Calculations with Stillinger-Weber in LAMMPS 22 Jul 2025 provided the elastic constant C13 and bulk modulus of the 9 crystals that contain sulfur listed here.

| crystal | structure | C13 (GPa) | bulk modulus (GPa) |
|---|---|---|---|
| Zn4Hg4SeS7 | P3m1 | 58.0 | 80.69 |
| Zn2Cd3TeS4 | I-4m2 | 50.4 | 69.10 |
| Zn3Hg2Se4S | R3m | 42.7 | 64.36 |
| CdS | wurtzite | 30.0 | 61.06 |
| Cd2HgSeS2 | I-4m2 | 43.7 | 60.63 |
| Cd3Hg4Se3S4 | R3m | 38.1 | 59.41 |
| Cd2SeS | R3m | 30.1 | 57.22 |
| Cd2SeS | P-4m2 | 37.4 | 57.18 |
| Cd4Hg4TeSe4S3 | R3m | 34.8 | 54.50 |

Crystals with a higher bulk modulus mostly have a higher elastic constant C13 as well. CdS and Cd2SeS (P-4m2) run against this tendency. The bulk modulus is 61.06 GPa for CdS and 57.18 GPa for Cd2SeS (P-4m2), but the elastic constant C13 of CdS, 30.0 GPa, is lower than that of Cd2SeS (P-4m2), 37.4 GPa. Zn4Hg4SeS7 shows the highest bulk modulus in the table, 80.69 GPa, while Cd4Hg4TeSe4S3 shows the lowest, 54.50 GPa. A similar bulk modulus does not imply a similar elastic constant C13: CdS and Cd2HgSeS2 have 61.06 GPa and 60.63 GPa in the first, but 30.0 GPa and 43.7 GPa in the second.